Using PBE as implemented in VASP 6.6.1, we computed the minimum direct gap and mean nearest-neighbour distance of 9 crystals of space group Amm2, and the table shows them side by side. Some of the crystals in this list exist only on paper, and calculations of this kind do not reveal which of them can be made.

```
crystal        minimum direct gap (eV)  mean nearest-neighbour distance (Å)
NaLiCl2O8                        5.670                                1.595
Zr2HfSiO8                        3.600                                1.923
CaTiO3                           2.970                                1.974
SnPbO3                           1.807                                2.128
Ba2ScNbO6                        1.863                                2.151
TaNbTl6O8                        1.174                                2.214
W2Pb6Br3ClO10                    2.604                                2.276
Ga4AsP3                          1.098                                2.395
NaLaHf2Se6                       0.941                                2.680
```

The largest mean nearest-neighbour distance in the table belongs to NaLaHf2Se6, at 2.680 Å, and the smallest mean nearest-neighbour distance to NaLiCl2O8, at 1.595 Å. Crystals with a larger mean nearest-neighbour distance tend to have a smaller minimum direct gap. One pair that goes against it is W2Pb6Br3ClO10 and SnPbO3. Although W2Pb6Br3ClO10 has the larger mean nearest-neighbour distance, 2.276 Å compared with 2.128 Å, its minimum direct gap of 2.604 eV is larger than the 1.807 eV of SnPbO3.